**Crystals of four elements: mean nearest-neighbour distance, effective electron mass and formation energy**

The following 11 crystals of four elements were calculated with PBEsol in VASP, and the table gives their mean nearest-neighbour distance, effective electron mass and formation energy. The column of mean atomic mass is included for reference and is determined by composition alone.

```
crystal               mean nearest-neighbour distance (Å)  electron mass (mₑ)  formation energy (eV/atom)  mean atomic mass (u)
ScGaCu2O4 (P-31m)                                   1.885                 0.6                     -1.8911                    38
Hf3TiNi4Sn4 (P-43m)                                 2.587                 0.6                     -0.6597                   108
Al3B3PN5 (Cm)                                       1.635                 0.5                     -0.7853                    18
Cs2LiAlH6 (Fm-3m)                                   2.090                 0.4                     -0.2736                    31
ZrHfSi2O8 (Amm2)                                    1.860                 0.4                     -2.7698                    38
Sr2MgSn2O7 (P-42_1m)                                2.042                 0.4                     -2.2268                    46
SrLiGaP2 (I-4m2)                                    2.602                 0.3                     -0.7856                    45
ScAlBi2O6 (I4/m)                                    2.020                 0.3                     -2.2688                    59
Mg2Cd2TeSe3 (C2)                                    2.613                 0.1                     -0.8059                    80
AlGaInP3 (Pc)                                       2.383                 0.1                     -0.3765                    51
MgZn3Hg2Se6 (Cc)                                    2.487                 0.1                     -0.5884                    91
```

Mg2Cd2TeSe3 has the largest mean nearest-neighbour distance in this set (2.613 Å). The smallest value is that of Al3B3PN5 (1.635 Å). Crystals with a larger mean nearest-neighbour distance tend to have a higher mean atomic mass as well, though not in every case.

The tendency does not hold for SrLiGaP2 compared with ScAlBi2O6. With a larger mean nearest-neighbour distance (2.602 Å, against 2.020 Å for ScAlBi2O6), SrLiGaP2 has a lower mean atomic mass, 45 u against 59 u. A similar mean nearest-neighbour distance does not imply a similar mean atomic mass: Hf3TiNi4Sn4 and SrLiGaP2 have mean nearest-neighbour distances of 2.587 Å and 2.602 Å, but mean atomic masses of 108 u and 45 u.